For 17 films with (010) faces we calculated the band gap, electron affinity and ionisation energy with PBE, using SIESTA, and the results are collected in the following table. We took the crystal structures as relaxed beforehand with r2SCAN.

\begin{tabular}{lrrrrr}
\hline
crystal & crystal structure & film & band gap (eV) & electron affinity (eV) & ionisation energy (eV) \\
\hline
AlGaO3(010) & Cc & 8.4 Å & 3.14 & 3.87 & 7.01 \\
YSc2In2N5(010) & Imm2 & 4.6 Å & 1.11 & 2.60 & 3.71 \\
InCuSeS(010) & Cc & 4.0 Å & 1.64 & 3.68 & 5.32 \\
Al4GaSb4As(010) & Cm & 6.5 Å & 0.19 & 4.64 & 4.83 \\
SiSn(010) & Imm2 & 7.4 Å, H-capped & 1.09 & 3.60 & 4.68 \\
Sc2InN3(010) & Immm & 4.6 Å & 1.47 & 2.41 & 3.88 \\
AlBN2(010) & Cm & 6.7 Å & 2.09 & 2.88 & 4.97 \\
AlIn2SbAs2(010) & Imm2 & 8.6 Å & 0.82 & 3.74 & 4.55 \\
IrAs2(010) & P2\_1/c & 6.1 Å & 0.50 & 4.49 & 4.99 \\
Ba2TaBiO6(010) & C2/m & 12.2 Å & 2.73 & 2.08 & 4.81 \\
BaSe2(010) & C2/c & 7.2 Å & 0.76 & 2.73 & 3.50 \\
Cd2HgSeS2(010) & Cm & 6.2 Å & 1.61 & 4.06 & 5.67 \\
AlGaIn4As6(010) & Cm & 18.9 Å & 0.63 & 4.11 & 4.74 \\
BaSnS2(010) & P2\_1/c & 6.2 Å & 2.14 & 1.53 & 3.68 \\
Ca2PbO4(010) & Pbam & 4.9 Å & 1.84 & 2.77 & 4.62 \\
HfSiO4(010) & Cmmm & 9.8 Å & 1.09 & 5.58 & 6.67 \\
HfSnO4(010) & P2\_1/c & 7.2 Å & 2.34 & 5.20 & 7.54 \\
\hline
\end{tabular}

Of the crystals in the table, HfSnO4(010) has the highest ionisation energy, at 7.54 eV, and BaSe2(010) has the lowest ionisation energy, at 3.50 eV. Crystals with a larger electron affinity mostly have a higher ionisation energy as well.

Al4GaSb4As(010) and AlGaO3(010) go against this. Although Al4GaSb4As(010) has the larger electron affinity of the two, 4.64 eV against 3.87 eV, its ionisation energy is lower, 4.83 eV against 7.01 eV. Among the crystals that contain oxygen, 5 in all, the mean ionisation energy is 6.13 eV, while the remaining crystals average 4.54 eV.